Calculations with PBEsol, run in GPAW, supplied the work function and density of states near the Fermi level of the 11 films with (0001) faces collected in the table below. Before these calculations, the crystal structures had been relaxed with a different method, PBE.

```
crystal           crystal structure                     film  work function (eV)  DOS within 0.2 eV of the Fermi level (states/eV per atom)
Mg3Au(0001)                       –  13 Å, Mg at the surface                 3.4                                                        0.3
LiZn3(0001)                P6_3/mmc                    4.4 Å                 3.9                                                        0.4
TaSi2(0001)                       –  11 Å, Ta at the surface                 4.3                                                        0.7
Al3Cu2(0001)                  P-3m1                   10.1 Å                 4.3                                                        0.4
Ti(0001)                        hcp                    4.6 Å                 4.3                                                        2.1
Ga3Ni2(0001)                  P-3m1                    9.8 Å                 4.4                                                        0.4
Ta3Mo2Si10(0001)                  –  11 Å, Mo at the surface                 4.5                                                        0.6
CoCu2(0001)                   P-3m1                   12.7 Å                 5.0                                                        0.9
Co(0001)                          –  12 Å, Co at the surface                 5.1                                                        0.8
Pd2Rh(0001)                       –  14 Å, Pd at the surface                 5.2                                                        2.1
Co2Ir(0001)                       –  12 Å, Ir at the surface                 5.5                                                        1.0
```

There is a general trend linking the two properties. Crystals whose work function is larger mostly have a density of states near the Fermi level that is higher too. The comparison between Co(0001) and Ti(0001) breaks the pattern. The work function is 5.1 eV for Co(0001) and 4.3 eV for Ti(0001), but the density of states near the Fermi level of Co(0001), 0.8 states/eV per atom, is lower than the 2.1 states/eV per atom found for Ti(0001).